This table shows the minimum optical phonon frequency, shear modulus and maximum zone-centre phonon frequency without LO shift of 7 crystals of space group R-3m. None of the values is measured: all were calculated in UPET 0.3.1 with PET-OMat-S.

```json
[
  {"crystal": "Ru3Sn2", "min. optical phonon at Γ (cm⁻¹)": 57.2, "shear modulus (GPa)": 25.0, "max. phonon at Γ, no LO shift (cm⁻¹)": 245.5},
  {"crystal": "Zr3Ge3N8", "min. optical phonon at Γ (cm⁻¹)": 88.4, "shear modulus (GPa)": 64.7, "max. phonon at Γ, no LO shift (cm⁻¹)": 805.3},
  {"crystal": "Co4NiSi10", "min. optical phonon at Γ (cm⁻¹)": 72.0, "shear modulus (GPa)": 65.8, "max. phonon at Γ, no LO shift (cm⁻¹)": 378.7},
  {"crystal": "Co3Ge2S2", "min. optical phonon at Γ (cm⁻¹)": -46.3, "shear modulus (GPa)": 63.9, "max. phonon at Γ, no LO shift (cm⁻¹)": 440.2},
  {"crystal": "HfVO4", "min. optical phonon at Γ (cm⁻¹)": 131.6, "shear modulus (GPa)": 111.2, "max. phonon at Γ, no LO shift (cm⁻¹)": 576.7},
  {"crystal": "Ni2PdPt", "min. optical phonon at Γ (cm⁻¹)": 62.2, "shear modulus (GPa)": 81.8, "max. phonon at Γ, no LO shift (cm⁻¹)": 249.7},
  {"crystal": "AlCoAg2", "min. optical phonon at Γ (cm⁻¹)": 54.8, "shear modulus (GPa)": 31.1, "max. phonon at Γ, no LO shift (cm⁻¹)": 251.9}
]
```

The shear modulus ranges from 25.0 GPa for Ru3Sn2 to 111.2 GPa for HfVO4. There is a tendency in the table for the minimum optical phonon frequency to be higher where the shear modulus is higher. We should not read too much into this tendency. For Co3Ge2S2 the shear modulus is 63.9 GPa and for Ru3Sn2 it is 25.0 GPa, so Co3Ge2S2 has the higher shear modulus. Its minimum optical phonon frequency, however, is lower, at -46.3 cm⁻¹ against 57.2 cm⁻¹. The tendency does not hold for Ni2PdPt and Zr3Ge3N8 either. Of the two, Ni2PdPt has the higher shear modulus, 81.8 GPa against 64.7 GPa for Zr3Ge3N8, while its minimum optical phonon frequency, 62.2 cm⁻¹, is lower than the 88.4 cm⁻¹ found for Zr3Ge3N8. Zr3Ge3N8 and Co3Ge2S2 have nearly the same shear modulus (64.7 GPa and 63.9 GPa), but clearly different minimum optical phonon frequencies: 88.4 cm⁻¹ and -46.3 cm⁻¹. The table gives the phonon frequencies of the structure. Negative values here are imaginary frequencies, which indicate that the structure is not stable in this arrangement.